For 9 crystals that contain antimony I give here the Poisson's ratio and mean nearest-neighbour distance. The values come from my own calculations with PBEsol, run in VASP 6.6.1.

<table>
<tr><th>crystal</th><th>structure</th><th>Poisson's ratio</th><th>mean nearest-neighbour distance (Å)</th></tr>
<tr><td>MgZn2Al3Sb3Te3</td><td>Cm</td><td>0.29</td><td>2.6478</td></tr>
<tr><td>Pd7Sb</td><td>Fm-3m</td><td>0.39</td><td>2.7772</td></tr>
<tr><td>In3SbAs2</td><td>Imm2</td><td>0.30</td><td>2.6647</td></tr>
<tr><td>Ga2InSbAs2</td><td>Imm2</td><td>0.27</td><td>2.5171</td></tr>
<tr><td>GaSb</td><td>wurtzite</td><td>0.25</td><td>2.6424</td></tr>
<tr><td>NaIn3Sb2Te2</td><td>P-4m2</td><td>0.37</td><td>2.8447</td></tr>
<tr><td>Al2Ga2BiSb3</td><td>Pmm2</td><td>0.27</td><td>2.6675</td></tr>
<tr><td>B4Sb2AsP</td><td>I-42m</td><td>0.17</td><td>2.0695</td></tr>
<tr><td>GaIn2Sb2As</td><td>P3m1</td><td>0.29</td><td>2.6512</td></tr>
</table>

No crystal here exceeds the mean nearest-neighbour distance of NaIn3Sb2Te2, which is 2.8447 Å, and none falls below that of B4Sb2AsP, which is 2.0695 Å. I see a general tendency for the mean nearest-neighbour distance to be larger in crystals whose Poisson's ratio is higher. MgZn2Al3Sb3Te3 has a higher Poisson's ratio than Al2Ga2BiSb3 (0.29 against 0.27), yet its mean nearest-neighbour distance is smaller: 2.6478 Å against 2.6675 Å.